## Calculated volume per atom, maximum zone-centre phonon frequency without LO shift and minimum optical phonon frequency of crystals that contain zirconium

For 13 crystals that contain zirconium, I calculated the volume per atom, maximum zone-centre phonon frequency without LO shift and minimum optical phonon frequency with MACE-MPA-0, using MACE. The values are collected below.

| crystal | structure | volume per atom (Å³) | max. phonon at Γ, no LO shift (cm⁻¹) | min. optical phonon at Γ (cm⁻¹) |
|---|---|---|---|---|
| Sr3ZrTi2O9 | P4/mmm | 13.156 | 801.08 | −212.5 |
| ZrHfCN | P3m1 | 12.445 | 627.86 | 152.3 |
| ZrVC2 | R3m | 13.847 | 635.23 | 124.6 |
| YZr2Hf | P3m1 | 24.902 | 122.99 | 20.3 |
| ZrHf2NbSe8 | P-4m2 | 23.466 | 204.17 | −34.4 |
| Sr2Zr2Ni3O8 | I4/mmm | 13.328 | 530.27 | −152.8 |
| ZrTiSi2 | Pmc2_1 | 16.364 | 387.68 | 126.2 |
| ZrRuPb2O6 | P4mm | 14.080 | 716.74 | −47.9 |
| ZrVSi2 | Pmc2_1 | 15.764 | 434.04 | 108.2 |
| ZrHfNb2N4 | P3m1 | 11.307 | 620.93 | 108.2 |
| KZr2BiO6 | Pmm2 | 15.103 | 715.72 | −45.4 |
| ZrCu2 | Cmcm | 15.819 | 176.89 | 57.6 |
| Zr3HfS8 | I-42m | 20.974 | 334.66 | −54.5 |

Sr3ZrTi2O9 shows the lowest minimum optical phonon frequency (−212.5 cm⁻¹), and ZrHfCN the highest (152.3 cm⁻¹). I see no clear relation between the minimum optical phonon frequency and the maximum zone-centre phonon frequency without LO shift in this table. The 4 crystals that contain oxygen have a mean minimum optical phonon frequency of −114.7 cm⁻¹, against 67.6 cm⁻¹ for the others. Please keep in mind that imaginary phonon frequencies are listed here as negative numbers. Where such a value appears, the structure is not stable in this form.